A table of band gap and mean nearest-neighbour distance for crystals of space group Cm that contain oxygen

I calculated the band gap and mean nearest-neighbour distance of 17 crystals of space group Cm that contain oxygen with PBE, using the unnamed code, and the values are collected below.

| crystal | band gap (eV) | mean nearest-neighbour distance (Å) |
|---|---|---|
| MnZn5O6 | 0.000 | 2.00 |
| NaSn2HO5 | 0.000 | 1.84 |
| HfNbSiGeO8 | 0.000 | 1.87 |
| MnSnBi2O6 | 0.000 | 2.07 |
| V3MoO8 | 0.000 | 1.85 |
| MgCuO2 | 0.000 | 1.96 |
| Li4Nb3Mn3Te2O16 | 0.542 | 1.96 |
| ZrWN2O2 | 1.277 | 1.96 |
| Ti4SN4O | 1.780 | 1.92 |
| Zn2SiSnO6 | 1.898 | 1.89 |
| AlGa2InO6 | 2.150 | 1.87 |
| Na4SiGeS5O | 2.176 | 2.25 |
| Na4SiGeS4O2 | 2.540 | 2.17 |
| MgSnBi2O6 | 2.646 | 2.05 |
| Na4SiGeSO5 | 2.804 | 1.93 |
| Al2SiSnO7 | 2.877 | 1.74 |
| Mg6Al3GaO12 | 3.270 | 1.94 |

Na4SiGeS5O has the largest mean nearest-neighbour distance in the table (2.25 Å), and Al2SiSnO7 has the smallest mean nearest-neighbour distance (1.74 Å). Across these crystals, the band gap shows no clear dependence on the mean nearest-neighbour distance. The mean nearest-neighbour distance hardly separates ZrWN2O2 (1.96 Å) from Mg6Al3GaO12 (1.94 Å), but the band gap does, at 1.277 eV and 3.270 eV.